**Computed minimum direct gap and ionisation energy for films that contain oxygen**

Calculations with AM05, performed in SIESTA 5.4.2, provide the minimum direct gap and ionisation energy of the 11 films that contain oxygen shown below. The crystal structures were relaxed beforehand with PBEsol.

```
crystal           crystal structure    film  minimum direct gap (eV)  ionisation energy (eV)
InAgGe2O6(11-20)                R-3  10.4 Å                    1.321                   6.778
TiO2(101)                  P4_2/mnm   9.9 Å                    2.106                   6.533
ZrHfO4(100)                    Cmmm  13.7 Å                    3.617                   7.175
GeO2(110)                    rutile  12.5 Å                    1.369                   7.724
BaCaZr2O6(100)                 Imm2  11.7 Å                    3.873                   5.199
CdAs2O6(11-20)                P-31m   7.3 Å                    1.520                   7.432
TaNbO5(010)                      Cm   5.8 Å                    2.421                   5.922
CdSnO3(11-20)                   R-3  11.0 Å                    1.106                   6.723
Zn2GeSn2O8(100)                C2/m  15.6 Å                    1.960                   7.071
Al2O3(11-20)                    R3m   4.5 Å                    3.074                   6.403
InGaZnO4(11-20)                 R3m   5.0 Å                    1.290                   5.652
```

For the crystals listed, the minimum direct gap varies without any clear dependence on the ionisation energy. At 7.724 eV, GeO2(110) has the highest ionisation energy in the table, and BaCaZr2O6(100), at 5.199 eV, has the lowest.